## Calculated density, band gap and formation energy of crystals of space group I4_1/a that contain oxygen

This table contains 14 crystals of space group I4_1/a that contain oxygen. Their density, band gap and formation energy were computed with r2SCAN in the unnamed plane-wave code. No calculation is involved in the mean atomic mass, which is given by the formula of each crystal.

```
crystal  density (g/cm³)  band gap (eV)  mean atomic mass (u)  formation energy (eV/atom)
ScNbO4             5.113          3.843                    34                      −3.337
LuNbO4             7.731          4.218                    55                      −3.429
BiVO4              7.059          2.421                    54                      −2.116
ZrHfO4             8.250          4.875                    56                      −3.737
Cu2PdO4            6.810          0.000                    43                      −0.560
YNbO4              5.502          4.361                    41                      −3.467
LuSbO4             8.256          3.046                    60                      −2.546
WPbO4              8.363          3.673                    76                      −2.088
ZrTiO4             5.226          3.648                    34                      −3.534
ZrSnO4             6.616          3.953                    46                      −2.726
AgIO4              5.819          0.450                    50                      −0.164
HfSnO4             8.834          3.835                    60                      −2.748
Cu2PtO4            8.531          0.000                    55                      −0.548
ZnCu2O4            5.969          0.319                    37                      −0.858
```

A larger band gap is in general accompanied by a lower formation energy. One departure is seen for ZrSnO4, whose band gap of 3.953 eV is larger than the 3.648 eV of ZrTiO4, while its formation energy of −2.726 eV/atom is higher than the −3.534 eV/atom of ZrTiO4. A similar exception is presented by WPbO4 in comparison with LuSbO4. Although a larger band gap is computed for WPbO4 (3.673 eV, against 3.046 eV for LuSbO4), a formation energy of −2.088 eV/atom is obtained, which is higher than the value of −2.546 eV/atom for LuSbO4. Crystals that contain copper, 3 in number, average 0.106 eV in band gap, while the remaining crystals average 3.484 eV. Although the band gap is almost equal for WPbO4 (3.673 eV) and ZrTiO4 (3.648 eV), the formation energy differs markedly, being −2.088 eV/atom and −3.534 eV/atom respectively.